## Calculated mean nearest-neighbour distance, density and band gap of crystals of space group Pc

Listed below are 17 crystals of space group Pc together with their mean nearest-neighbour distance, density and band gap. Each value is the result of an r2SCAN calculation performed in VASP 6.6.1.

```
crystal       mean nearest-neighbour distance (Å)  density (g/cm³)  band gap (eV)
Zn2SiSnN4                                    1.86              5.9          1.990
WMoO6                                        1.79              5.8          2.051
Nb2AsP                                       2.57              7.2          0.000
Cu3AsSe4                                     2.38              5.7          0.000
Zn2SiGeAs4                                   2.39              5.0          0.926
Cd2Pb2TeSe2S                                 2.80              7.3          0.791
TaNbAs2                                      2.62             10.1          0.000
Pd2TeSeS2                                    2.34              5.8          0.439
Cd3HgSe4                                     2.66              6.1          0.592
ZrTiO4                                       1.92              5.1          3.317
HfTiS4                                       2.46              5.1          0.592
Ga4SnSe7                                     2.43              4.9          2.064
Li2AlGaO4                                    1.83              3.5          4.921
Ti2SiGe3                                     2.58              6.2          0.000
MgZnCl4                                      2.28              2.4          5.349
Zn2SiGeN4                                    1.83              5.5          3.167
SiGeO4                                       1.66              3.0          5.054
```

Among the crystals in the table, 4 contain oxygen. Their mean band gap is 3.836 eV, while that of the rest is 1.224 eV. As a rule, the crystals whose band gap is larger are those whose density is lower. The tendency is not without exceptions. Not every pair follows the trend, however. Cd2Pb2TeSe2S has a larger band gap than Cu3AsSe4, with 0.791 eV compared with 0.000 eV, but its density of 7.3 g/cm³ is higher than the 5.7 g/cm³ of Cu3AsSe4.